Below are volume per atom and density of 9 crystals that contain mercury, calculated with PBEsol+D3 using GPAW. Mean atomic mass comes straight from the formula, not from the calculations.

| crystal | structure | volume per atom (Å³) | mean atomic mass (u) | density (g/cm³) |
|---|---|---|---|---|
| Al2HgS4 | spinel | 19.0 | 55 | 4.784 |
| ZnHgSe2 | Cm | 24.6 | 106 | 7.141 |
| Hg2AsI | R3m | 32.2 | 151 | 7.778 |
| HgS | zinc blende | 24.7 | 116 | 7.805 |
| Hg2TeS | P3m1 | 28.9 | 140 | 8.057 |
| Hg2TeS | P-4m2 | 28.8 | 140 | 8.071 |
| Hg4Te2SeS | P-42m | 29.7 | 146 | 8.161 |
| HgTe | zinc blende | 33.4 | 164 | 8.162 |
| HgHF | P4/nmm | 11.8 | 74 | 10.330 |

HgTe has the largest volume per atom (33.4 Å³), HgHF the smallest (11.8 Å³). Where the volume per atom is larger, the mean atomic mass is mostly higher as well. Compare Al2HgS4 and HgHF: the volume per atom of Al2HgS4 is larger (19.0 Å³ against 11.8 Å³), while its mean atomic mass is lower (55 u against 74 u).